## Calculated maximum gap near the Fermi level, distance to the site's neighbours and change in volume per atom of point defects in crystals that contain tin

For 10 point defects in crystals that contain tin, the maximum gap near the Fermi level, distance to the site's neighbours and change in volume per atom were calculated with PBEsol, using SIESTA. The values are given in the table below.

```json
[
  {"crystal": "Ge2Sn2Te3Se", "crystal structure": "Cm", "defect": "8.33% Br", "max. gap near the Fermi level (eV)": 0.2, "mean distance to neighbours (Å)": 3.1344, "change in volume (%)": 0.01},
  {"crystal": "CdSnF6", "crystal structure": "R-3", "defect": "In-doped, cell of 32 atoms", "max. gap near the Fermi level (eV)": 3.0, "mean distance to neighbours (Å)": 2.1519, "change in volume (%)": 0.44},
  {"crystal": "Si2Ge3Sn", "crystal structure": "Cm", "defect": "8.33% Al", "max. gap near the Fermi level (eV)": 0.2, "mean distance to neighbours (Å)": 2.4977, "change in volume (%)": 0.42},
  {"crystal": "Sc2ZnSnO6", "crystal structure": "R3", "defect": "16.7% N", "max. gap near the Fermi level (eV)": 1.7, "mean distance to neighbours (Å)": 2.1984, "change in volume (%)": 1.88},
  {"crystal": "WSnO5", "crystal structure": "Pmc2_1", "defect": "Al-doped, cell of 28 atoms", "max. gap near the Fermi level (eV)": 0.7, "mean distance to neighbours (Å)": 1.9344, "change in volume (%)": -1.21},
  {"crystal": "Cu2ZnSnS4", "crystal structure": "I-4", "defect": "Ti-doped, cell of 40 atoms", "max. gap near the Fermi level (eV)": 0.6, "mean distance to neighbours (Å)": 2.2984, "change in volume (%)": -1.24},
  {"crystal": "SnO2", "crystal structure": "P4_2/mnm", "defect": "Y-doped, cell of 24 atoms", "max. gap near the Fermi level (eV)": 0.8, "mean distance to neighbours (Å)": 2.2088, "change in volume (%)": 3.08},
  {"crystal": "GeSn3O8", "crystal structure": "Pmmm", "defect": "N-doped, cell of 24 atoms", "max. gap near the Fermi level (eV)": 0.3, "mean distance to neighbours (Å)": 2.0809, "change in volume (%)": 0.87},
  {"crystal": "ZrSnO4", "crystal structure": "Cmmm", "defect": "Al-doped, cell of 24 atoms", "max. gap near the Fermi level (eV)": 2.0, "mean distance to neighbours (Å)": 1.9714, "change in volume (%)": -2.98},
  {"crystal": "Ba3Hf2SnO9", "crystal structure": "P-3m1", "defect": "N-doped, cell of 30 atoms", "max. gap near the Fermi level (eV)": 2.9, "mean distance to neighbours (Å)": 2.1338, "change in volume (%)": 0.70}
]
```

The values of the change in volume per atom and of the maximum gap near the Fermi level show no evident relation to each other in this table.